We calculated the formation energy, volume per atom, density and band gap of 9 crystals of three elements at the PBE+D3(BJ) level with Quantum ESPRESSO. The values are listed in the table below.

| crystal | formation energy (eV/atom) | volume per atom (Å³) | density (g/cm³) | band gap (eV) |
|---|---|---|---|---|
| LiLaO2 (P4/mmm) | −2.790 | 12.8 | 5.789 | 0.962 |
| MgSiN2 (P-6m2) | 0.393 | 12.9 | 2.595 | 0.000 |
| Ga4PN3 (Imm2) | −0.063 | 13.6 | 5.368 | 0.302 |
| Sb3As5O12 (P1) | −1.186 | 16.5 | 4.696 | 3.239 |
| NaHg3O2 (Pmma) | −0.304 | 19.6 | 9.254 | 0.000 |
| HgPBr (Cm) | −0.071 | 28.5 | 6.056 | 0.000 |
| CdSbTe3 (C2/m) | 0.020 | 32.8 | 6.244 | 0.000 |
| ZnPbTe2 (P6_3mc) | −0.159 | 34.0 | 6.449 | 0.369 |
| HgCdTe2 (P-4m2) | −0.196 | 35.1 | 6.724 | 0.000 |

The density ranges from 2.595 g/cm³ for MgSiN2 to 9.254 g/cm³ for NaHg3O2. Crystals with a higher density generally also have a larger volume per atom, although the trend is not without exceptions. A comparison of LiLaO2 and Sb3As5O12 runs against this tendency. LiLaO2 has the higher density of the two (5.789 g/cm³ against 4.696 g/cm³), while its volume per atom (12.8 Å³) is smaller than that of Sb3As5O12 (16.5 Å³). For each crystal the density was obtained as the mean atomic mass over the volume per atom, taking the mass in u and the volume in Å³, and converting to g/cm³ with a factor of 1.6605. Taking the 3 entries that contain mercury separately, we obtain a mean density of 7.345 g/cm³, against 5.190 g/cm³ for the rest of the table. As is usual for PBE+D3(BJ), the calculated band gaps are expected to be smaller than those obtained from measurement.